Listed below are the mean nearest-neighbour distance and density of 16 crystals of four elements, each computed at the PET-OMat-S+D3(BJ) level with UPET.

```
crystal	structure	mean nearest-neighbour distance (Å)	density (g/cm³)
Li2La2Ti3O10	I4/mmm	1.982	5.10
Rb2SnPbBr6	P4/mmm	3.151	4.04
Al2Ga2InSb5	R3m	2.675	5.05
AlIn2AsP2	Imm2	2.436	4.45
YSc3Al2N6	C2	2.098	4.56
Sr3Hf2SnO9	P4/mmm	2.217	7.05
GaInCdO4	R3m	2.054	6.55
NaAlSi2O6	C2/c	1.723	3.30
GeSnSe2S2	Pm	2.531	5.06
AlGaIn2N4	Cm	1.968	5.98
ZrHfTi2O8	Imm2	1.977	5.89
Y2Al3BN6	Cm	1.829	4.06
InSb3Te5Se	Pm	2.967	6.57
Mo2TeSeS2	P3m1	2.479	6.59
W3MoSe4S4	P3m1	2.459	8.07
Sr2ZrHfO6	P4/mmm	2.233	6.36
```

The density was highest for W3MoSe4S4 (8.07 g/cm³) and lowest for NaAlSi2O6 (3.30 g/cm³). In this set of crystals, the mean nearest-neighbour distance varied without any apparent dependence on the density. For Li2La2Ti3O10 and Al2Ga2InSb5, the density was almost equal, 5.10 g/cm³ versus 5.05 g/cm³, while the mean nearest-neighbour distance was 1.982 Å for Li2La2Ti3O10 and 2.675 Å for Al2Ga2InSb5.